Table lists 13 crystals with the wurtzite structure with maximum zone-centre phonon frequency without LO shift and lattice parameter a, calculated with PW91 in SIESTA 5.4.2. Mean atomic mass is not a calculated result. It follows from the formula.

\begin{tabular}{lrrr}
\hline
crystal & mean atomic mass (u) & max. phonon at Γ, no LO shift (cm⁻¹) & a (Å) \\
\hline
AlSb & 74.37 & 313 & 4.4089 \\
CuCl & 49.50 & 244 & 3.8497 \\
ZnSe & 72.18 & 221 & 4.0493 \\
GaSb & 95.74 & 214 & 4.3953 \\
ZnS & 48.72 & 339 & 3.8396 \\
BN & 12.41 & 1122 & 2.5598 \\
InSb & 118.29 & 171 & 4.6940 \\
GaN & 41.87 & 652 & 3.2287 \\
AlN & 20.49 & 706 & 3.1337 \\
InN & 64.41 & 528 & 3.6124 \\
ZnTe & 96.49 & 188 & 4.3573 \\
CdSe & 95.69 & 183 & 4.3684 \\
SiC & 20.05 & 826 & 3.1056 \\
\hline
\end{tabular}

- The largest lattice parameter a belongs to InSb (4.6940 Å) and the smallest to BN (2.5598 Å).
- In most rows a larger lattice parameter a goes with a higher mean atomic mass.
- AlSb and ZnTe go against the trend. Lattice parameter a: 4.4089 Å and 4.3573 Å. Mean atomic mass: 74.37 u and 96.49 u, so the mean atomic mass of AlSb is lower.